### Point defects in crystals that contain hafnium compared by outward shift of the neighbours and defect formation energy

The following table collects calculated outward shift of the neighbours and defect formation energy for 11 point defects in crystals that contain hafnium. We obtain them with PBEsol in VASP.

| crystal | crystal structure | defect | mean outward shift of neighbours (Å) | defect formation energy (eV) |
|---|---|---|---|---|
| HfSiGe2O8 | Cmmm | Ge vacancy, cell of 23 atoms | 0.152 | 9.940 |
| HfSi3O8 | C2/m | Si vacancy (site 2 of 2), cell of 23 atoms | 0.151 | 14.016 |
| ZrHfC2 | R-3m | Zr vacancy, cell of 27 atoms | 0.104 | 9.501 |
| Hf4Nb2C3N3 | Pm | Nb vacancy (next to 4 C and 2 N), cell of 23 atoms | 0.068 | 4.503 |
| ZrHf3CN3 | Pmm2 | N vacancy (site 2 of 3), cell of 31 atoms | 0.063 | 3.837 |
| Hf2SnC | P6_3/mmc | C vacancy, cell of 31 atoms | 0.056 | 3.457 |
| HfTiCN | P4/mmm | Hf vacancy, −1% biaxial strain in the (001) plane, cell of 31 atoms | 0.047 | 5.436 |
| Rb2Hf2O5 | P4/mmm | Rb vacancy (20-fold site), cell of 35 atoms | 0.000 | 2.767 |
| Hf2CN | R-3m | C-on-N antisite, cell of 28 atoms | -0.009 | 1.929 |
| SrHfCu10 | P6/mmm | Cu vacancy (site 2 of 3), cell of 35 atoms | -0.016 | 1.119 |
| HfSnO4 | Cmmm | O vacancy (next to 2 Hf and 1 Sn), −0.75% biaxial strain in the (001) plane, cell of 23 atoms | -0.109 | 4.799 |

- When we move to crystals whose defect formation energy is higher, the outward shift of the neighbours mostly becomes larger too.
- Compare the O vacancy in HfSnO4 with the C vacancy in Hf2SnC: the defect formation energy is 4.799 eV for the O vacancy in HfSnO4 and 3.457 eV for the C vacancy in Hf2SnC, while the outward shift of the neighbours is -0.109 Å and 0.056 Å. So the crystal with the higher defect formation energy here has the smaller outward shift of the neighbours.
- Compare the Hf vacancy in HfTiCN with the Nb vacancy in Hf4Nb2C3N3 as well. Here the higher defect formation energy belongs to the Hf vacancy in HfTiCN (5.436 eV, while the Nb vacancy in Hf4Nb2C3N3 has 4.503 eV), and still the Hf vacancy in HfTiCN shows a smaller outward shift of the neighbours, namely 0.047 Å against 0.068 Å.
- The lowest defect formation energy belongs to the Cu vacancy in SrHfCu10 (1.119 eV), the highest defect formation energy to the Si vacancy in HfSi3O8 (14.016 eV).
- The mean defect formation energy is 7.880 eV among the 4 crystals that contain oxygen, compared with 4.255 eV among the others.